Calculations with PBE in GPAW gave surface energy and net spin moment per atom for 9 films with (110) faces, as tabulated below.

| crystal | crystal structure | film | surface energy (J/m²) | net moment per atom (μB) |
|---|---|---|---|---|
| Rb2KCrF6(110) | Fm-3m | 9.5 Å | 0.4 | 0.3 |
| MnNi2Ge(110) | Heusler | 8.2 Å | 1.3 | 1.1 |
| CoNiSi(110) | half-Heusler | 9.5 Å | 1.7 | 0.5 |
| Fe2NiRu(110) | P4/mmm | 6.3 Å | 2.1 | 1.8 |
| FeCoNi2(110) | Pmm2 | 8.1 Å | 2.0 | 1.4 |
| Al2CoCu(110) | P4/mmm | 8.2 Å | 1.5 | 0.1 |
| Fe3Co2Ni(110) | P4/mmm | 6.1 Å | 2.1 | 2.1 |
| FeCoB(110) | Fmmm | 3.6 Å | 2.5 | 1.2 |
| NaFeF3(110) | Cmcm | 9.0 Å | 0.4 | 0.8 |

Fe3Co2Ni(110) has the largest net spin moment per atom, 2.1 μB, and Al2CoCu(110) the smallest, 0.1 μB. Net spin moment per atom and surface energy tend to rise together: where net spin moment per atom is larger, surface energy is usually higher. The tendency does not hold for NaFeF3(110) and Al2CoCu(110). With net spin moment per atom values of 0.8 μB and 0.1 μB, the surface energy of NaFeF3(110) is lower: 0.4 J/m² against 1.5 J/m². Another exception: MnNi2Ge(110) has a larger net spin moment per atom than CoNiSi(110) (1.1 μB versus 0.5 μB), while its surface energy is lower (1.3 J/m² versus 1.7 J/m²). The 5 crystals that contain iron have a mean net spin moment per atom of 1.5 μB. The others average 0.5 μB.